The maximum shift of a host atom and maximum gap near the Fermi level of 17 point defects in crystals that contain silicon were calculated with LDA in VASP, and the results are collected in the following table.

| crystal | crystal structure | defect | max. shift of a host atom (Å) | max. gap near the Fermi level (eV) |
|---|---|---|---|---|
| SiGe | wurtzite | Ge-on-Si antisite, cell of 36 atoms | 0.04 | 0.3 |
| Si3Ge4Sn | Pmm2 | Si-on-Sn antisite, cell of 32 atoms | 0.17 | 0.3 |
| Si2Ge | P-3m1 | Si-on-Ge antisite, +1% biaxial strain in the (0001) plane, cell of 24 atoms | 0.04 | 0.4 |
| SiC | P3m1 | Si vacancy (site 2 of 5), cell of 39 atoms | 0.31 | 0.5 |
| Si9Ge3N16 | P1 | N vacancy (site 6 of 16), cell of 27 atoms | 0.38 | 1.2 |
| Si3N4 | P6_3/m | N vacancy (site 2 of 2), cell of 27 atoms | 0.21 | 1.4 |
| Si5GeN8 | Pm | N vacancy (site 8 of 8), cell of 27 atoms | 0.19 | 1.5 |
| TiSiN2O | P2_1 | N vacancy (next to 1 Si and 2 Ti), cell of 29 atoms | 0.24 | 1.7 |
| Mg2SiSnN4 | I-4 | Mg vacancy (site 2 of 2), cell of 31 atoms | 0.18 | 1.8 |
| Si3Ge3N8 | Pm | Si-on-N antisite (site 8 of 8), cell of 28 atoms | 0.37 | 2.2 |
| SiO2 | P4_32_12 | Si interstitial, cell of 25 atoms | 0.80 | 2.3 |
| SiGe5N8 | I-4 | Si-on-Ge antisite (site 1 of 2), cell of 28 atoms | 0.09 | 2.5 |
| SnSiO4 | P-42_1m | Sn-on-Si antisite, cell of 24 atoms | 0.22 | 2.5 |
| SiGeN2O | Cm | O vacancy (next to 2 Ge), cell of 29 atoms | 0.31 | 3.2 |
| ZrSiO4 | I4_1/amd | Si-on-Zr antisite, cell of 36 atoms | 0.46 | 3.6 |
| Mg2SiGeN4 | Pc | Si-on-Ge antisite, cell of 32 atoms | 0.10 | 3.6 |
| SiGeO4 | Pc | Ge-on-Si antisite, cell of 24 atoms | 0.15 | 4.2 |

Sorting the crystals by maximum shift of a host atom leaves the maximum gap near the Fermi level scattered, so within this table the two are not clearly related. Taking the 6 crystals that contain oxygen as one group, we find a mean maximum shift of a host atom of 0.36 Å, and for all other crystals 0.19 Å.